The values in the table below are the mean nearest-neighbour distance, density and formation energy of 14 crystals that contain magnesium, calculated with rVV10 using the unnamed plane-wave code.

| crystal | structure | mean nearest-neighbour distance (Å) | density (g/cm³) | formation energy (eV/atom) |
|---|---|---|---|---|
| MgGeSe2 | P-6m2 | 2.5950 | 3.531 | -0.5231 |
| MgSiGe2O5 | P3m1 | 1.9365 | 3.804 | -1.6484 |
| MgMn2O8 | P-3m1 | 1.6544 | 2.877 | -1.6547 |
| MgGe2SnO5 | P3m1 | 2.0566 | 4.508 | -1.5103 |
| MgZn2Hg3O6 | P3m1 | 2.0622 | 7.870 | -1.0893 |
| MgGe2PbO5 | P3m1 | 2.1207 | 5.580 | -1.2658 |
| MgGe3O4 | Amm2 | 2.0072 | 4.178 | -1.5400 |
| MgZn2 | cubic Laves | 2.7668 | 5.083 | -0.1070 |
| MgCd3Cu2O6 | P4mm | 2.1099 | 5.749 | -0.9703 |
| MgPb3O4 | P4/mmm | 2.2614 | 8.496 | -1.4368 |
| MgSnSe2 | P-6m2 | 2.6609 | 3.787 | -0.6300 |
| Mg3GeO4 | Cm | 2.0377 | 3.890 | -2.3611 |
| Li2Mg | cubic Laves | 2.9008 | 1.086 | -0.0057 |
| MgCd3Ge2O6 | P4mm | 2.1811 | 5.499 | -1.1259 |

The formation energy follows the mean nearest-neighbour distance fairly well, in the sense that crystals whose mean nearest-neighbour distance is larger mostly have a higher formation energy too. Not every pair fits, though. MgPb3O4 has a mean nearest-neighbour distance of 2.2614 Å and MgZn2Hg3O6 one of 2.0622 Å, so MgPb3O4 is the one with the larger mean nearest-neighbour distance, and still its formation energy of -1.4368 eV/atom is lower than the -1.0893 eV/atom of MgZn2Hg3O6. I also found Mg3GeO4 and MgSiGe2O5 running the other way. The mean nearest-neighbour distance of Mg3GeO4 is larger than that of MgSiGe2O5, 2.0377 Å versus 1.9365 Å, and yet the formation energy of Mg3GeO4 is lower, at -2.3611 eV/atom versus -1.6484 eV/atom. Among the crystals that contain oxygen, of which there are 10, the mean formation energy comes to -1.4603 eV/atom. The other crystals have a mean of -0.3165 eV/atom. With a mean nearest-neighbour distance of 2.0622 Å, MgZn2Hg3O6 is almost level with Mg3GeO4 at 2.0377 Å, but the formation energy is -1.0893 eV/atom for MgZn2Hg3O6 and -2.3611 eV/atom for Mg3GeO4. These calculations do not settle whether each of these crystals can be made, and some of them exist only on paper.